# Memo on shear modulus and elastic constant C44 of crystals that contain nitrogen

The table below lists the shear modulus and elastic constant C44 of 18 crystals that contain nitrogen, which I calculated with PET-OMAD-S in UPET 0.3.1.

```
crystal,structure,shear modulus (GPa),C44 (GPa)
Hf5TaCN5,P3m1,150.2,197.8
Ta3NbV2N6,P321,166.7,189.1
TaNbN2,P321,163.6,187.3
ZrHfTiN3,P3m1,142.1,187.1
Zr4NbN5,R-3m,133.4,183.8
Sc6AlN7,R-3m,155.3,147.5
TaW2N3,R32,157.0,138.0
YIn3N4,Pm-3m,100.2,108.1
YIn4N5,I4/m,94.5,105.2
Y2InN3,I4/mmm,103.7,102.6
AlW2N,P6_3/mmc,95.0,94.9
Hf2Ti2CN,I-4m2,92.7,89.2
Sc3InN,Pm-3m,80.6,80.8
ScGaN2,R-3m,97.5,77.7
Ga6AsPN4,P3m1,59.5,59.9
Hf3Si3N8,P-6,50.6,50.0
InBPN,P3m1,65.2,41.8
Y2Al2GaN5,R3m,46.1,21.2
```

I find the highest elastic constant C44 for Hf5TaCN5, 197.8 GPa, and the lowest elastic constant C44 for Y2Al2GaN5, 21.2 GPa. Crystals with a higher shear modulus tend to have a higher elastic constant C44 as well, though not in every case. One exception is TaW2N3: its shear modulus is higher than that of ZrHfTiN3 (157.0 GPa against 142.1 GPa), yet its elastic constant C44 is lower (138.0 GPa against 187.1 GPa). I split the table into the 3 crystals that contain niobium and the remainder. The mean elastic constant C44 is 186.7 GPa in the first group and 100.1 GPa in the second.